**Density, volume per atom, elastic constant C44 and bulk modulus of crystals of space group R-3m that contain oxygen**

This table gives density, volume per atom, elastic constant C44 and bulk modulus for 9 crystals of space group R-3m that contain oxygen. Calculations done in LAMMPS 22 Jul 2025 at the rigid-ion Morse level.

| crystal | density (g/cm³) | volume per atom (Å³) | C44 (GPa) | bulk modulus (GPa) |
|---|---|---|---|---|
| MgZn4O5 | 6.64 | 9.1 | 106.1 | 185.95 |
| Zr4TiO10 | 5.86 | 10.8 | 223.4 | 285.47 |
| Mg3ZnSn2O8 | 5.19 | 11.5 | 43.8 | 150.52 |
| CaZnO2 | 5.07 | 11.3 | 88.5 | 141.12 |
| Mg3ZnGe2O8 | 4.75 | 10.3 | 78.8 | 173.19 |
| SrMgO2 | 4.61 | 13.0 | 67.0 | 106.41 |
| Ca4ZnO5 | 4.00 | 12.7 | 83.4 | 125.78 |
| Mg3ZnSi2O8 | 3.98 | 9.6 | 95.9 | 185.52 |
| SrCa3O4 | 3.93 | 14.4 | 79.6 | 106.92 |

- Trend: higher elastic constant C44, higher bulk modulus. It holds for most rows, not all.
- SrCa3O4 and Mg3ZnSn2O8 go against this. Elastic constant C44: 79.6 GPa for SrCa3O4, 43.8 GPa for Mg3ZnSn2O8. Bulk modulus: 106.92 GPa for SrCa3O4, 150.52 GPa for Mg3ZnSn2O8. So SrCa3O4 has the higher elastic constant C44 but the lower bulk modulus.
- CaZnO2 and Mg3ZnGe2O8 are another exception. CaZnO2 has the higher elastic constant C44 (88.5 GPa against 78.8 GPa), but its bulk modulus is lower (141.12 GPa against 173.19 GPa).
- For elastic constant C44, Zr4TiO10 is at the top with 223.4 GPa and Mg3ZnSn2O8 at the bottom with 43.8 GPa.
- Mg3ZnSi2O8 95.9 GPa, Mg3ZnGe2O8 78.8 GPa, Mg3ZnSn2O8 43.8 GPa. Going down the group, elastic constant C44 decreases each time.